The table lists the formation energy, mean nearest-neighbour distance and density of 10 crystals that contain tungsten, calculated with PBEsol in GPAW 26.7.0.

| crystal | formation energy (eV/atom) | mean nearest-neighbour distance (Å) | density (g/cm³) |
|---|---|---|---|
| TiAl6W (C2/m) | -0.2896 | 2.68 | 5.4 |
| Sr2MgWO6 (P4/mbm) | -2.6481 | 2.05 | 6.3 |
| HfWO5 (Pmm2) | -2.5833 | 1.88 | 7.4 |
| HfW3Si8 (Cmmm) | -0.4235 | 2.63 | 9.5 |
| ZnWPb2O6 (Fm-3m) | -1.6287 | 2.11 | 10.0 |
| WMo5C6 (Amm2) | -0.2271 | 2.18 | 10.0 |
| TiAl2W3C2 (P-6m2) | -0.2602 | 2.27 | 10.7 |
| ZrW2MoN4 (P3m1) | -0.7279 | 2.17 | 12.3 |
| WMoN2 (P-6m2) | -0.4237 | 2.16 | 12.8 |
| TaW2N3 (R32) | -0.6426 | 2.19 | 16.0 |

Across the table, formation energy and mean nearest-neighbour distance tend to increase together: crystals with a higher formation energy mostly have a larger mean nearest-neighbour distance. Comparing WMo5C6 with HfW3Si8 gives a counterexample. The formation energy of WMo5C6 (-0.2271 eV/atom) exceeds that of HfW3Si8 (-0.4235 eV/atom), while the mean nearest-neighbour distance of WMo5C6 (2.18 Å) is smaller than that of HfW3Si8 (2.63 Å). Among the entries, the largest mean nearest-neighbour distance belongs to TiAl6W, at 2.68 Å, and the smallest to HfWO5, at 1.88 Å.